Band gap on the k-point mesh, net spin moment per atom and volume per atom for crystals of space group P-4m2

The table lists the band gap on the k-point mesh, net spin moment per atom and volume per atom of 8 crystals of space group P-4m2, calculated with PBE+U in VASP. A gap below 0.1 eV counts as zero. The mean atomic mass is not calculated but follows from the formula.

| crystal | gap on the k-point mesh (eV) | mean atomic mass (u) | net moment per atom (μB) | volume per atom (Å³) |
|---|---|---|---|---|
| LiEu2Ga7 | 0.00 | 79.89 | 0.000 | 21.20 |
| Cr3Ni9O16 | 0.00 | 33.58 | 0.226 | 10.29 |
| VZn3Fe8O16 | 0.00 | 33.92 | 1.321 | 11.16 |
| MgV8Fe3O16 | 1.14 | 30.55 | 0.143 | 11.40 |
| MnZn3Fe8O16 | 1.72 | 34.07 | 1.250 | 11.21 |
| CsRb3V2F12 | 2.08 | 39.95 | 0.111 | 19.55 |
| Cs3RbV2F12 | 2.08 | 45.23 | 0.111 | 20.99 |
| CsK3Mn2F12 | 3.37 | 32.67 | 0.333 | 17.70 |

Of these crystals, VZn3Fe8O16 has the largest net spin moment per atom, at 1.321 μB, and LiEu2Ga7 the smallest net spin moment per atom, at 0.000 μB. A larger net spin moment per atom tends to go with a smaller volume per atom. MnZn3Fe8O16 is an exception: its net spin moment per atom is larger than that of Cr3Ni9O16 (1.250 μB against 0.226 μB), yet its volume per atom is larger (11.21 Å³ against 10.29 Å³). The net spin moment per atom averages 0.905 μB among the 3 crystals that contain iron and 0.156 μB among the others.